Calculation of net spin moment per atom, density of states near the Fermi level and work function for films that contain nickel

Calculated values of the net spin moment per atom, density of states near the Fermi level and work function are reported here for 10 films that contain nickel. All calculations were carried out in SIESTA at the vdW-DF-C09 level. Before the values were calculated, the structures were relaxed with PBEsol.

\begin{tabular}{lrrrrr}
\hline
crystal & crystal structure & film & net moment per atom (μB) & DOS within 0.2 eV of the Fermi level (states/eV per atom) & work function (eV) \\
\hline
Mn2NiPd(110) & P4/mmm & 4.1 Å & 2.219 & 0.6 & 4.3 \\
FeNi(001) & C2/m & 17.0 Å & 1.649 & 0.9 & 3.9 \\
FeNi3(111) & Cu3Au type & 4.0 Å & 1.160 & 1.2 & 5.0 \\
Co3Ni2Ir(10-10) & P-3m1 & 8.8 Å & 1.076 & 1.3 & 4.7 \\
MnGaNi2(100) & I4/mmm & 7.5 Å & 1.028 & 0.8 & 4.3 \\
NiPd(100) & – & 13 Å, Pd at the surface & 0.545 & 1.6 & 5.1 \\
Ni3Pd2Pt(100) & – & 13 Å, Pt at the surface & 0.544 & 1.7 & 5.4 \\
NiPt(110) & P4/mmm & 11.4 Å & 0.525 & 1.6 & 5.2 \\
NiAu(001) & C2/m & 17.1 Å & 0.210 & 1.3 & 5.1 \\
NiCu(100) & C2/m & 16.2 Å & 0.121 & 1.1 & 5.2 \\
\hline
\end{tabular}

Where the work function is larger, the density of states near the Fermi level is mostly higher too. An exception is found in NiCu(100) and Co3Ni2Ir(10-10): the work function of NiCu(100) is larger (5.2 eV against 4.7 eV), yet its density of states near the Fermi level is lower (1.1 states/eV per atom against 1.3 states/eV per atom). For Ni3Pd2Pt(100) a density of states near the Fermi level of 1.7 states/eV per atom was obtained, the highest in the set, and for Mn2NiPd(110) one of 0.6 states/eV per atom, the lowest.